Computed mean nearest-neighbour distance and surface energy for films that contain copper

We calculated the mean nearest-neighbour distance and surface energy of 10 films that contain copper with PET-MAD-S 1.6, using UPET 0.3.1, and collect the results here.

| crystal | crystal structure | film | mean nearest-neighbour distance (Å) | surface energy (J/m²) |
|---|---|---|---|---|
| CdCu2Sn(11-20) | P-6m2 | 4.2 Å | 2.539 | 0.926 |
| Li2AlCuAs2(11-20) | R3m | 6.2 Å | 2.470 | 0.625 |
| CuCl(10-10) | wurtzite | 6.6 Å | 2.250 | 0.075 |
| InCuSe2(11-20) | R3m | 4.2 Å | 2.438 | 0.306 |
| BaCu2S2(100) | I4/mmm | 5.8 Å | 2.411 | 0.886 |
| AlCu3(001) | Pmmn | 9.1 Å | 2.523 | 1.666 |
| Al6CuPt2(10-10) | P-3m1 | 14.3 Å | 2.479 | 1.679 |
| Cu3Sn(0001) | P6_3/mmc | 8.5 Å | 2.604 | 1.081 |
| CuBSe2(110) | I-42d | 3.7 Å | 2.056 | 0.237 |
| ZnCuAgPt(110) | Pmm2 | 4.5 Å | 2.582 | 1.139 |

Of all the crystals listed, Cu3Sn(0001) has the largest mean nearest-neighbour distance (2.604 Å) and CuBSe2(110) the smallest (2.056 Å). The mean nearest-neighbour distance and the surface energy tend to move in the same direction here, so crystals with a larger mean nearest-neighbour distance generally have a higher surface energy.

One exception is Cu3Sn(0001), with a mean nearest-neighbour distance of 2.604 Å and a surface energy of 1.081 J/m², compared with Al6CuPt2(10-10), with a mean nearest-neighbour distance of 2.479 Å and a surface energy of 1.679 J/m². Its mean nearest-neighbour distance is larger, but its surface energy is lower. With almost equal mean nearest-neighbour distance (2.539 Å for CdCu2Sn(11-20), 2.523 Å for AlCu3(001)), these two still differ clearly in surface energy: 0.926 J/m² against 1.666 J/m².